For 11 crystals of two elements, the table reports the volume per atom and density. These are calculated values: UPET 0.3.1 was used with PET-MAD-S 1.6 throughout. Please keep in mind that the mean atomic mass follows from the formula alone and did not come out of the calculations.

<table>
<tr><th>crystal</th><th>structure</th><th>volume per atom (Å³)</th><th>mean atomic mass (u)</th><th>density (g/cm³)</th></tr>
<tr><td>Os2Si3</td><td>Pbcn</td><td>14.06</td><td>93</td><td>10.97</td></tr>
<tr><td>HfRh3</td><td>Cu3Au type</td><td>15.01</td><td>122</td><td>13.48</td></tr>
<tr><td>Ti5Ga4</td><td>P6_3/mcm</td><td>15.86</td><td>58</td><td>6.03</td></tr>
<tr><td>TiTa</td><td>WC type</td><td>17.90</td><td>114</td><td>10.61</td></tr>
<tr><td>BSb</td><td>zinc blende</td><td>18.06</td><td>66</td><td>6.10</td></tr>
<tr><td>TiNb</td><td>P-3m1</td><td>18.17</td><td>70</td><td>6.43</td></tr>
<tr><td>Hf2S</td><td>P6_3/mmc</td><td>19.42</td><td>130</td><td>11.09</td></tr>
<tr><td>MgZr</td><td>WC type</td><td>22.46</td><td>58</td><td>4.27</td></tr>
<tr><td>SrZn2</td><td>cubic Laves</td><td>22.51</td><td>73</td><td>5.37</td></tr>
<tr><td>LaAl2</td><td>cubic Laves</td><td>22.61</td><td>64</td><td>4.72</td></tr>
<tr><td>LaGa6</td><td>Pm-3m</td><td>28.18</td><td>80</td><td>4.69</td></tr>
</table>

As a general tendency, the mean atomic mass is higher where the density is higher. Ti5Ga4 and LaGa6 go against this tendency. The density of Ti5Ga4 (6.03 g/cm³) is higher than that of LaGa6 (4.69 g/cm³), yet its mean atomic mass (58 u) is lower than the mean atomic mass of LaGa6 (80 u). Compared with Ti5Ga4, the crystal LaGa6 has heavier atoms but still a lower density. The larger volume per atom explains this: 28.18 Å³ for LaGa6 and 15.86 Å³ for Ti5Ga4. With a density of 10.97 g/cm³ for Os2Si3 and 11.09 g/cm³ for Hf2S, the two are close in this respect. Their mean atomic mass, however, differs clearly, at 93 u against 130 u. HfRh3 has the highest density in this set, 13.48 g/cm³, while MgZr has the lowest, 4.27 g/cm³.